Crystals that contain manganese: net spin moment per atom and band gap

This table holds net spin moment per atom and band gap for 10 crystals that contain manganese. The calculations used mBJ as implemented in VASP. The structures were relaxed beforehand with PBE. The column with mean atomic mass needs no calculation. The formula fixes it.

\begin{tabular}{lrrr}
\hline
crystal & net moment per atom (μB) & band gap (eV) & mean atomic mass (u) \\
\hline
MnCdTe2 (P3m1) & 1.250 & 1.041 & 105.64 \\
Mn3CdTe4 (R3m) & 1.875 & 0.750 & 98.45 \\
K4MnZnTe4 (I222) & 0.500 & 2.343 & 78.71 \\
K2MnTe2 (Ibam) & 1.000 & 1.603 & 77.67 \\
MnSnO3 (R-3) & 0.000 & 1.630 & 44.33 \\
HfTiMn2O6 (R3) & 0.000 & 2.367 & 43.22 \\
MnGeO4 (Cmmm) & 0.500 & 1.372 & 31.93 \\
Mn2O3 (Ia-3) & 1.400 & 1.523 & 31.57 \\
MnAlO3 (P-1) & 0.000 & 2.452 & 25.98 \\
LiMnPO4 (Fdd2) & 0.714 & 3.853 & 22.41 \\
\hline
\end{tabular}

In most cases, the crystal with the larger net spin moment per atom has the smaller band gap. The trend fails for LiMnPO4 and MnSnO3. LiMnPO4 has the larger net spin moment per atom of the two, 0.714 μB against 0.000 μB. Still, its band gap is larger, at 3.853 eV against 1.630 eV. This also happens for K2MnTe2 and MnGeO4. K2MnTe2 has the larger net spin moment per atom, 1.000 μB compared with 0.500 μB. Still, the band gap of K2MnTe2 is larger, 1.603 eV compared with 1.372 eV. Crystals that contain tellurium (4 of them) average 1.156 μB in net spin moment per atom, the rest 0.436 μB.